### Calculated minimum direct gap and formation energy of crystals of space group C2/m

Calculations were carried out with VASP 6.6.1 at the PBE level for 14 crystals of space group C2/m. The minimum direct gap and formation energy obtained are listed below.

| crystal | minimum direct gap (eV) | formation energy (eV/atom) |
|---|---|---|
| Pb6Te5Se | 0.76 | -0.434 |
| LiTl2Bi3Se6 | 0.75 | -0.522 |
| MgBiSbSe4 | 1.10 | -0.589 |
| Mg3Zn2Hg3S8 | 1.58 | -0.662 |
| Bi4PIO4 | 0.44 | -0.832 |
| Zn2CdSnO4 | 1.12 | -1.050 |
| Ca4CSI2 | 0.93 | -1.184 |
| Sc5In2N7 | 0.96 | -1.250 |
| Li2AgCl3 | 3.23 | -1.357 |
| V2Cd2O7 | 2.64 | -1.982 |
| Sr2HfPbO6 | 1.97 | -2.555 |
| KHf2BiO6 | 3.26 | -2.589 |
| Al4GeO8 | 3.76 | -2.705 |
| LaMg2NbO6 | 3.13 | -2.800 |

The formation energy ranges from -2.800 eV/atom for LaMg2NbO6 to -0.434 eV/atom for Pb6Te5Se. Where the formation energy is higher, the minimum direct gap is mostly smaller.

Mg3Zn2Hg3S8 goes against this: its formation energy is higher than that of Ca4CSI2 (-0.662 eV/atom against -1.184 eV/atom), yet its minimum direct gap is larger (1.58 eV against 0.93 eV). A mean formation energy of -2.073 eV/atom is obtained for the 7 crystals that contain oxygen, compared with -0.857 eV/atom for the rest.